Below are density, minimum direct gap and volume per atom of 6 crystals that contain silver. We calculated them with VASP at the r2SCAN0 level.

| crystal | density (g/cm³) | minimum direct gap (eV) | volume per atom (Å³) |
|---|---|---|---|
| HfBeAg2S4 (I-42m) | 5.21 | 3.985 | 21.2 |
| AgGaS2 (P-4m2) | 4.71 | 2.863 | 21.3 |
| BeAg2SnS4 (I-42m) | 4.66 | 2.530 | 21.0 |
| ZnAg2GeSe2S2 (Fmm2) | 5.21 | 2.041 | 23.0 |
| GaAgSe2 (P-4m2) | 5.68 | 1.925 | 24.5 |
| GaAgTe2 (P-4m2) | 5.93 | 1.429 | 30.3 |

GaAgTe2 has the highest density here (5.93 g/cm³). BeAg2SnS4 has the lowest (4.66 g/cm³). In this table, volume per atom and density tend to rise together. AgGaS2 and HfBeAg2S4 go against this tendency. AgGaS2 has the larger volume per atom (21.3 Å³ against 21.2 Å³), but its density is lower (4.71 g/cm³ against 5.21 g/cm³). We compute density from two numbers: the mean atomic mass and the volume per atom. Divide the first by the second. For mass in u and volume in Å³, the factor 1.6605 converts the result to g/cm³.